**Crystals of space group P-6m2: elastic constant C12, maximum zone-centre phonon frequency without LO shift and elastic constant C13**

For 10 crystals of space group P-6m2, the table gives the elastic constant C12, maximum zone-centre phonon frequency without LO shift and elastic constant C13 as calculated in the unnamed plane-wave code at the PBEsol level.

```
crystal	C12 (GPa)	max. phonon at Γ, no LO shift (cm⁻¹)	C13 (GPa)
ZrHf5	72.4	134.7	73
SrGeSn	70.9	180.8	14
InCuAu2	118.5	206.2	105
Mg2TeSe	41.7	337.7	29
ScCu2N2Cl	90.9	409.0	94
Ta2NbN3	216.3	629.0	156
ZrHf3N4	148.6	659.3	135
TiTaCN	174.8	679.8	99
Nb4MoC2N3	243.3	709.8	145
VWC2	219.0	756.9	170
```

Crystals with a higher elastic constant C12 mostly have a higher maximum zone-centre phonon frequency without LO shift as well. ZrHf5 and Mg2TeSe run counter to this tendency. The elastic constant C12 of ZrHf5 (72.4 GPa) exceeds that of Mg2TeSe (41.7 GPa), whereas the maximum zone-centre phonon frequency without LO shift of ZrHf5 (134.7 cm⁻¹) is lower than that of Mg2TeSe (337.7 cm⁻¹). Averaged over the 3 crystals that contain carbon, the maximum zone-centre phonon frequency without LO shift is 715.5 cm⁻¹. For the rest it is 365.2 cm⁻¹.